The table lists the minimum direct gap, ionisation energy and electron affinity of 12 films that contain gallium. All values were calculated with PBE0@PBE in GPAW. Structure relaxation was done earlier, with r2SCAN.

| crystal | crystal structure | film | minimum direct gap (eV) | ionisation energy (eV) | electron affinity (eV) |
|---|---|---|---|---|---|
| CaGaGeH(11-20) | P3m1 | 8.3 Å | 1.851 | 4.638 | 2.931 |
| GaAs(11-20) | wurtzite | 8.1 Å | 2.880 | 5.897 | 3.152 |
| AlGaInAs3(010) | Imm2 | 4.1 Å | 2.817 | 5.987 | 3.170 |
| Ga3AlAs4(11-20) | P3m1 | 10.0 Å | 2.739 | 5.911 | 3.321 |
| Ga3AlN4(010) | Cm | 4.7 Å | 3.389 | 6.716 | 3.327 |
| Ga3As2P(100) | I-4m2 | 8.0 Å | 2.816 | 5.815 | 3.390 |
| GaN(110) | zinc blende | 6.4 Å | 3.567 | 7.004 | 3.501 |
| Al2GaAs3(11-20) | P3m1 | 8.0 Å | 2.797 | 6.006 | 3.551 |
| AgGaS2(110) | I-42d | 8.2 Å | 3.693 | 7.219 | 3.590 |
| AlGa4InN6(010) | Cm | 4.9 Å | 3.130 | 6.909 | 3.779 |
| AlGaIn4N6(010) | Cm | 10.2 Å | 2.342 | 6.308 | 3.966 |
| Al2GaInN4(100) | I-4 | 6.8 Å | 2.108 | 5.987 | 4.041 |

Crystals with a higher ionisation energy mostly have a larger minimum direct gap as well. Not every pair follows the trend. Take AlGaIn4N6(010) and GaAs(11-20), with an ionisation energy of 6.308 eV and 5.897 eV. The minimum direct gap values are 2.342 eV and 2.880 eV. So the minimum direct gap of AlGaIn4N6(010) is smaller, against the trend. GaAs(11-20) and Al2GaInN4(100) have nearly the same ionisation energy, 5.897 eV and 5.987 eV. Their minimum direct gap differs clearly: 2.880 eV against 2.108 eV.